# Table of density of states at the Fermi level, density and lattice parameter a for crystals of space group P-4m2

Density of states at the Fermi level, density and lattice parameter a, calculated with r2SCAN in the unnamed plane-wave code, for 6 crystals of space group P-4m2. Values are below.

```
crystal  DOS at the Fermi level (states/eV per atom)  density (g/cm³)  a (Å)
VSiC2                                          0.385            3.851   3.13
Si3C                                           0.064            2.718   3.43
GeSn2C                                         0.093            6.113   3.93
TaSiC2                                         0.494            7.839   3.22
WSiC2                                          0.695            8.309   3.15
NbSiC2                                         0.665            4.864   3.21
```

Density of states at the Fermi level runs from 0.064 states/eV per atom for Si3C up to 0.695 states/eV per atom for WSiC2. Most crystals here follow one pattern. The higher the density of states at the Fermi level, the higher the density. A few break it. Not all pairs follow. For VSiC2, density of states at the Fermi level is 0.385 states/eV per atom and density is 3.851 g/cm³. For GeSn2C, density of states at the Fermi level is 0.093 states/eV per atom and density is 6.113 g/cm³. So the higher density of states at the Fermi level comes with the lower density here.